**Calculated lattice parameter c and formation energy of crystals of space group P4/mbm that contain phosphorus**

This table holds calculated lattice parameter c and formation energy for 7 crystals of space group P4/mbm that contain phosphorus. The calculations used PBE and were run in VASP. The atomic mass column is taken from the formula. It was not calculated.

| crystal | c (Å) | mean atomic mass (u) | formation energy (eV/atom) |
|---|---|---|---|
| Ho9Co2P4 | 3.94 | 115 | -0.897 |
| Dy9Fe2P4 | 3.98 | 113 | -0.815 |
| Tm4Zr5Ni2P4 | 3.77 | 92 | -0.927 |
| Zr9Co2P4 | 3.66 | 71 | -0.981 |
| Zr9Ni2P4 | 3.68 | 71 | -1.008 |
| Zr9Fe2P4 | 3.65 | 70 | -0.940 |
| V9Ni2P4 | 3.22 | 47 | -0.611 |

Crystals with a larger lattice parameter c mostly have a higher mean atomic mass as well. Compare Dy9Fe2P4 with Ho9Co2P4. The lattice parameter c is 3.98 Å for Dy9Fe2P4 and 3.94 Å for Ho9Co2P4. The mean atomic mass is 113 u for Dy9Fe2P4 and 115 u for Ho9Co2P4, so Dy9Fe2P4 has the lower mean atomic mass despite its larger lattice parameter c. Splitting the table, the 3 crystals that contain nickel average 3.56 Å in lattice parameter c. The others average 3.81 Å.